The following values of minimum direct gaps were calculated for 14 crystals that contain oxygen with HSE06@PBE, using GPAW. The crystal structures had been relaxed beforehand with PBEsol. No calculation is involved in the mean atomic mass, which is determined by the formula.

```
crystal,minimum direct gap (eV),mean atomic mass (u)
Sr2MgMoO6 (I4/m),4.09,39.1
CaGeO3 (R-3c),4.65,32.1
BaNaZrNbO6 (F-43m),4.26,44.0
WO3 (ReO3 type),3.20,58.0
CaCO3 (Pnma),6.29,20.0
Ta2O5 (I4/mmm),3.46,63.1
Y3GaO6 (R3),6.07,43.2
CsClO3 (P2_1/m),7.20,43.3
LaYAl2O6 (I-42m),5.46,37.8
ZrHfGeSnO8 (Pm),3.86,49.1
BaHfAl2O6 (I-42m),5.15,46.6
TaInN2O (C2/m),1.99,68.0
Li2Ta2PbO7 (I4/mmm),4.71,57.9
Y3ClO4 (P4/mmm),3.70,45.8
```

CsClO3 shows the largest minimum direct gap, 7.20 eV, while TaInN2O shows the smallest minimum direct gap, 1.99 eV. Crystals with a higher mean atomic mass tend to have a smaller minimum direct gap. The tendency does not hold for CsClO3 and CaGeO3. The mean atomic mass of CsClO3 is higher, 43.3 u against 32.1 u, but its minimum direct gap, 7.20 eV, is larger than that of CaGeO3, 4.65 eV. The mean atomic mass of BaNaZrNbO6 (44.0 u) is close to that of CsClO3 (43.3 u), whereas the minimum direct gap differs markedly, at 4.26 eV and 7.20 eV. The mean minimum direct gap is 3.39 eV among the 3 crystals that contain tantalum and 4.90 eV among the others.